## Lattice parameter a and density of crystals of space group P6_3/mmc that contain tin

Below are lattice parameter a and density of 9 crystals of space group P6_3/mmc that contain tin. They come from revTPSS calculations run in VASP 6.6.1.

```
crystal	a (Å)	density (g/cm³)
Pt3Sn	5.6826	18.13
Ni3Sn	5.2260	9.88
Ni2Sn	4.2347	9.74
Mn2Sn	4.4398	8.23
Ga2Sn	4.9476	6.88
Ti2Sn	4.6943	6.69
Sn	4.6278	5.59
Mg2Sn	5.0287	4.09
SnO2	6.2797	2.86
```

Between the density and the lattice parameter a, this table shows no clear connection. SnO2 has the largest lattice parameter a in the table, at 6.2797 Å. Ni2Sn has the smallest, at 4.2347 Å.